Ionisation energy, band gap and electron affinity across films that contain nitrogen

I ran revTPSS calculations in VASP for 10 films that contain nitrogen, and the table collects the resulting ionisation energy, band gap and electron affinity. For the structures themselves, a relaxation with PBE was done first, and these calculations start from it.

| crystal | crystal structure | film | ionisation energy (eV) | band gap (eV) | electron affinity (eV) |
|---|---|---|---|---|---|
| AlIn2N3(100) | – | 10 Å, In at the surface | 5.1 | 0.814 | 4.33 |
| InN(110) | zinc blende | 3.6 Å | 5.4 | 1.210 | 4.22 |
| Al3In2N5(11-20) | – | 8 Å, In at the surface | 4.8 | 0.914 | 3.92 |
| Al3As2N(100) | I-4m2 | 3.8 Å | 5.0 | 1.132 | 3.83 |
| YSc2In2N5(110) | I4mm | 9.4 Å | 3.8 | 0.415 | 3.37 |
| Sc2GaN3(10-10) | P-3m1 | 8.2 Å | 4.2 | 0.823 | 3.37 |
| AlN(11-20) | – | 8 Å, Al at the surface | 5.6 | 2.799 | 2.85 |
| YSc4N5(010) | Immm | 4.6 Å | 3.2 | 0.526 | 2.63 |
| ScGaN2(010) | Pmmn | 4.5 Å | 4.0 | 1.880 | 2.14 |
| BN(10-10) | wurtzite | 6.6 Å | 5.8 | 4.696 | 1.06 |

BN(10-10) has the highest ionisation energy, at 5.8 eV, while YSc4N5(010) has the lowest, at 3.2 eV. The ionisation energy and the band gap broadly move together here. A higher ionisation energy usually means a larger band gap, though not in every case. The trend does not hold everywhere. AlIn2N3(100) has a higher ionisation energy than ScGaN2(010) (5.1 eV vs. 4.0 eV), and still its band gap (0.814 eV) is smaller than that of ScGaN2(010) (1.880 eV).